Using VASP at the LDA level, we computed the elastic constant C12 and density of 14 crystals that contain niobium. The table collects these results.

| crystal | C12 (GPa) | density (g/cm³) |
|---|---|---|
| K2TaNbS6 (P4/mmm) | 43 | 4.2 |
| TaNbB2O8 (I-4m2) | 47 | 6.8 |
| NbZn3 (Cu3Au type) | 110 | 8.5 |
| NbSiC2 (P6_3mc) | 125 | 5.0 |
| KNbO3 (R3m) | 126 | 4.7 |
| SrNbSeO2 (P4/mmm) | 130 | 5.8 |
| SrNbTeO2 (P4/mmm) | 131 | 6.0 |
| BaNbSO2 (P4/mmm) | 153 | 6.0 |
| NbAs (I4_1md) | 162 | 8.2 |
| HfNbN2 (P-6m2) | 204 | 11.7 |
| TiNbRu2 (Heusler) | 220 | 9.8 |
| Ta2NbN3 (R32) | 231 | 13.1 |
| TaNbN2 (P-6m2) | 235 | 11.9 |
| HfNbN2 (P4/mmm) | 334 | 11.6 |

The elastic constant C12 is highest for HfNbN2 (P4/mmm), at 334 GPa, and lowest for K2TaNbS6, at 43 GPa. Crystals with a higher elastic constant C12 mostly have a higher density as well, although this is a tendency rather than a strict rule. The tendency does not hold for SrNbTeO2 and NbZn3. The elastic constant C12 of SrNbTeO2 is higher, 131 GPa against 110 GPa, but its density, 6.0 g/cm³, is lower than that of NbZn3, 8.5 g/cm³. KNbO3 and TaNbB2O8 likewise do not follow the pattern, because KNbO3 combines the higher elastic constant C12 (126 GPa versus 47 GPa) with a density that is lower (4.7 g/cm³ versus 6.8 g/cm³). Split the table into the 4 crystals that contain nitrogen and the rest. The mean elastic constant C12 is 251 GPa in the first group and 125 GPa in the second.